## Values of degree of spin polarisation near the Fermi level and lattice parameter a calculated for crystals of space group P6_3/mmc

For 7 crystals of space group P6_3/mmc, the degree of spin polarisation near the Fermi level and lattice parameter a given below were calculated with rev-vdW-DF2 in VASP 6.6.1.

\begin{tabular}{lrr}
\hline
crystal & degree of spin polarisation (\%) & a (Å) \\
\hline
VS2 & 34.80 & 3.158 \\
Mn2SbP2 & 25.24 & 3.191 \\
Mn2PbP2 & 35.28 & 3.193 \\
Mn2BiP2 & 47.00 & 3.259 \\
VTe2 & 36.40 & 3.589 \\
V2SbTe2 & 52.13 & 3.741 \\
Cr2SbTe2 & 54.82 & 3.913 \\
\hline
\end{tabular}

No crystal in the table exceeds Cr2SbTe2 in degree of spin polarisation near the Fermi level, at 54.82 %, and none falls below Mn2SbP2, at 25.24 %. Ordered by degree of spin polarisation near the Fermi level, the crystals fall roughly into the same order of lattice parameter a. One departure from this trend concerns VS2 and Mn2SbP2. Although the degree of spin polarisation near the Fermi level of VS2 is higher (34.80 % versus 25.24 %), its lattice parameter a is smaller (3.158 Å versus 3.191 Å). Crystals that contain tellurium, 3 in number, average 47.78 % in degree of spin polarisation near the Fermi level, while the remainder average 35.58 %.